## Crystals of space group Cm and their band gap, effective hole mass and mean nearest-neighbour distance

The table below holds 6 crystals of space group Cm. Its columns give the band gap, effective hole mass and mean nearest-neighbour distance. The values come from calculations with PBEsol in the unnamed plane-wave code. The column for mean atomic mass comes from the chemical formula alone.

| crystal | mean atomic mass (u) | band gap (eV) | hole mass (mₑ) | mean nearest-neighbour distance (Å) |
|---|---|---|---|---|
| Ga3AlN4 | 36.5 | 2.4 | 0.49 | 1.92 |
| Ge2SnC3 | 50.0 | 1.3 | 0.32 | 2.00 |
| Y2ScInN4 | 49.2 | 0.9 | 0.57 | 2.29 |
| Cd10Se9S | 93.3 | 0.5 | 0.14 | 2.61 |
| AlGa4InAs6 | 72.5 | 0.5 | 0.08 | 2.46 |
| Sn4P4I3Br | 88.3 | 0.3 | 0.59 | 2.68 |

The range of the band gap runs from 0.3 eV for Sn4P4I3Br to 2.4 eV for Ga3AlN4. A larger band gap usually means a smaller mean nearest-neighbour distance in this table. The link is a tendency, not an exact one.